Using LAK as implemented in VASP, the minimum direct gaps of 9 crystals that contain tin were calculated. The results are shown below. The crystal structures had been relaxed with PBEsol before these calculations. The mean atomic mass follows from the formula, so it is not a calculated result.

```
crystal,structure,mean atomic mass (u),minimum direct gap (eV)
La2SnPbO6,R-3,70,3.312
Ba2SnO4,I4/mmm,65,4.177
SrSn2PbO6,Fm-3m,63,2.661
BaSrHfSnO6,F-43m,62,5.237
MgZnSn2O6,R3,42,3.030
SrTi2SnO6,P4/mmm,40,2.032
SnSiO4,Pc,35,3.894
SiGe2SnO8,P3,35,3.660
SnC2O6,C222,27,2.997
```

No clear connection between the minimum direct gap and the mean atomic mass can be seen among these crystals. The minimum direct gap is largest for BaSrHfSnO6 and smallest for SrTi2SnO6, with values of 5.237 eV and 2.032 eV.

These results do not establish that every crystal listed can be made. Some of them are known only from calculations.